This table gives maximum atomic spin moments for 17 crystals of space group C2/m that contain oxygen. The values are not measured. They were calculated with r2SCAN, using VASP. The crystal structures were relaxed beforehand with a different method, PBE+U. Only the mean atomic mass does not come from the calculations. It is computed from the formula.

```
crystal,max. spin moment of an atom (μB),mean atomic mass (u)
Ti2Ni2O7,1.96,30
Cr5Tl7O12,2.95,78
Li2Fe2TeO6,3.68,32
Mn5Re2O12,4.40,44
RbFeCuO2,3.50,47
Cr3Bi2SbO9,2.82,56
Li3Co2RuO6,2.55,28
VRePb2O6,2.14,75
V2CrAu3O6,2.89,70
K2Cr2Sb2O7,2.68,41
Ba3Ta2CoO9,2.70,65
Na2CoS2O6,2.71,24
CrFeNi4O8,4.01,34
Na3CrCo2O6,2.85,28
Li3Ti2VO6,2.26,22
Na2Mn2TeO6,4.51,34
Cs2V2Ga2O7,1.76,48
```

Na2Mn2TeO6 has the largest maximum atomic spin moment, 4.51 μB. Cs2V2Ga2O7 has the smallest, 1.76 μB. The maximum atomic spin moment does not follow the mean atomic mass in any clear way for these crystals. The mean maximum atomic spin moment is 3.73 μB for the 3 crystals that contain iron and 2.80 μB for the crystals that do not.

Whether each of these crystals can be made is not something this kind of calculation can tell. Some of them exist only on paper.